The following values are calculated, not measured: minimum direct gaps for 18 crystals of three elements, obtained with SCAN in GPAW 26.7.0. Before these calculations, the structures were relaxed with a different method, HSE06. Unlike the other columns, the mean atomic mass is taken from the formula rather than from any calculation.

| crystal | structure | mean atomic mass (u) | minimum direct gap (eV) |
|---|---|---|---|
| AuIrS2 | R-3m | 113.33 | 1.8 |
| MgPb2S3 | P-3m1 | 89.15 | 1.2 |
| Ga2TeSe2 | P1 | 85.00 | 1.5 |
| CaCu2Te2 | P-3m1 | 84.47 | 1.3 |
| YInS2 | R3m | 66.96 | 2.3 |
| SrBi2O6 | P-31m | 66.84 | 2.1 |
| Ba2MgS3 | P-3m1 | 65.86 | 2.8 |
| CaCu2Se2 | P-3m1 | 65.02 | 1.0 |
| GaInS2 | R3m | 62.17 | 1.5 |
| BaSnO3 | cubic perovskite | 60.81 | 2.1 |
| ScInS2 | R3m | 55.97 | 1.9 |
| Sr2MgS3 | P-3m1 | 49.29 | 3.7 |
| HfTiO4 | I4_1md | 48.39 | 3.0 |
| CaCu2S2 | P-3m1 | 46.26 | 1.5 |
| HfSiO4 | F-43m | 45.10 | 5.3 |
| GaCuO2 | R-3m | 41.32 | 2.2 |
| ZrSiO4 | F-43m | 30.55 | 5.4 |
| TiSiO4 | F-43m | 23.32 | 4.9 |

As a rule, though not without exceptions, a higher mean atomic mass goes together with a smaller minimum direct gap in this table. One departure from the trend: YInS2 has a higher mean atomic mass than CaCu2S2 (66.96 u versus 46.26 u), while its minimum direct gap is larger (2.3 eV versus 1.5 eV). CaCu2Se2 shows the smallest minimum direct gap (1.0 eV), and ZrSiO4 the largest (5.4 eV).